## Table of bulk modulus, minimum optical phonon frequency and Debye temperature across crystals that contain selenium

For 10 crystals that contain selenium we calculated the bulk modulus, minimum optical phonon frequency and Debye temperature with PET-OMAD-S+D3(BJ), using UPET. The results are collected in the table below.

| crystal | structure | bulk modulus (GPa) | min. optical phonon at Γ (cm⁻¹) | elastic Debye temperature (K) |
|---|---|---|---|---|
| ZnCd3Se4 | P2_1 | 58.19 | 29.4 | 189.8 |
| Mg3TeSe2 | P6_3mc | 44.84 | 21.9 | 198.6 |
| Zn2Cd4Se3S3 | P3m1 | 62.92 | 23.9 | 216.7 |
| MgZn2CdSe4 | Pm | 58.43 | 32.7 | 226.4 |
| Zn4Te3Se | Pmm2 | 57.29 | 45.8 | 230.1 |
| Zn3Te2Se | Imm2 | 58.37 | 49.0 | 232.7 |
| Zn5Te2Se2S | R3m | 63.05 | 29.1 | 254.1 |
| Zn5Te2Se2S | Imm2 | 63.64 | 40.5 | 256.4 |
| Zn5TeSeS3 | Imm2 | 72.56 | 47.2 | 295.6 |
| Mg2SiSe4 | spinel | 66.77 | 68.4 | 340.7 |

The table shows a positive tendency between Debye temperature and bulk modulus. A higher Debye temperature mostly comes with a higher bulk modulus. Zn4Te3Se and Zn2Cd4Se3S3 go against this tendency. The Debye temperature of Zn4Te3Se (230.1 K) is higher than that of Zn2Cd4Se3S3 (216.7 K), yet its bulk modulus (57.29 GPa) is lower than the bulk modulus of Zn2Cd4Se3S3 (62.92 GPa).